## Calculated lattice parameter a and density for crystals with the rock-salt structure

The values of lattice parameter a and density below were calculated, not measured. They cover 12 crystals with the rock-salt structure and were obtained with BLYP+D3(BJ) in VASP. The mean atomic mass is not a result of the calculations. It follows from the formula.

```
crystal  a (Å)  mean atomic mass (u)  density (g/cm³)
LiCl     4.985                    21              2.3
VH       3.852                    26              6.0
TiC      4.286                    30              5.1
MnS      5.021                    43              4.6
ZrC      4.680                    52              6.7
KBr      6.514                    60              2.9
CdS      5.457                    72              5.9
TiTe     5.559                    88              6.8
HfC      4.625                    95             12.8
CdSe     5.686                    96              6.9
InTe     6.236                   121              6.6
PbSe     6.166                   143              8.1
```

The lattice parameter a ranges from 3.852 Å for VH to 6.514 Å for KBr. The mean atomic mass and the lattice parameter a tend to rise together.

The tendency does not hold for HfC and MnS. HfC has a higher mean atomic mass (95 u vs. 43 u). Its lattice parameter a is nonetheless smaller (4.625 Å vs. 5.021 Å). The lattice parameter a in TiC 4.286 Å, ZrC 4.680 Å, HfC 4.625 Å is not monotonic. Yet only one element changes, down its group.